Results for crystals that contain aluminium: volume per atom and formation energy

For each of 11 crystals that contain aluminium, the workflow calculated the volume per atom and formation energy with r2SCAN, using the unnamed code. The results are collected in the following table.

```
crystal,structure,volume per atom (Å³),formation energy (eV/atom)
LaTiAl2O6,R32,10.20,-3.221
ScAlO3,cubic perovskite,9.40,-3.153
NbAlO4,P2_1,9.81,-2.988
AlBO3,R-3c,7.91,-2.958
AlGaIn2Se6,R3,23.36,-0.670
Al4RuOs,P2_1/c,13.90,-0.589
LuAl3,P6_3/mmc,18.37,-0.432
Th2Al,I4/mcm,28.24,-0.268
AlGa2Sb3,P3m1,29.04,-0.243
AlCuAg,P3m1,14.76,-0.003
TaAlWMo,F-43m,16.02,0.047
```

Looking at the volume per atom column, AlGa2Sb3 stands at the top with 29.04 Å³, whereas AlBO3, at 7.91 Å³, has the smallest volume per atom of the table. Across the table, crystals with a larger volume per atom mostly have a higher formation energy as well, although the link is not strict. The comparison between LaTiAl2O6 and AlBO3 departs from this pattern, since LaTiAl2O6 has the larger volume per atom, 10.20 Å³ against 7.91 Å³, while its formation energy is lower, −3.221 eV/atom against −2.958 eV/atom.